Listed below are 12 crystals of space group Cm together with their volume per atom and shear modulus. These values were obtained from calculations with MACE-MPA-0 performed in MACE 0.3.16. Values of the mean atomic mass were taken from the chemical formula and did not come from the calculations.

```
crystal         volume per atom (Å³)  mean atomic mass (u)  shear modulus (GPa)
Zr4Si5Ge3                      17.19                    60                102.8
Ga3InN4                        12.64                    48                 84.1
YAl4InN6                       12.61                    33                 63.2
Zn3Al2GaIn3O12                 11.82                    41                 58.6
NbSiC2                         12.15                    36                 58.0
Si7Ge5                         21.51                    47                 44.4
Si5GeSnC3                      14.71                    37                 44.1
Al2InAsP2                      23.32                    51                 35.8
Ga3In3As2P4                    24.73                    69                 30.6
GaInBP3                        19.11                    48                 29.4
Si8GeSnPb2                     24.67                    69                 27.1
BiSbTe2S                       33.92                   124                  7.1
```

- Among these crystals, BiSbTe2S had the lowest shear modulus (7.1 GPa) and Zr4Si5Ge3 the highest (102.8 GPa).
- Crystals with a higher shear modulus generally had a smaller volume per atom.
- This did not hold for Zr4Si5Ge3 and NbSiC2. The shear modulus of Zr4Si5Ge3, 102.8 GPa, exceeded that of NbSiC2, 58.0 GPa, but the volume per atom of Zr4Si5Ge3 was larger, at 17.19 Å³ against 12.15 Å³.
- The tendency was also broken by Ga3InN4, whose shear modulus of 84.1 GPa was higher than the 58.6 GPa of Zn3Al2GaIn3O12, even though its volume per atom was larger, at 12.64 Å³ compared with 11.82 Å³ for Zn3Al2GaIn3O12.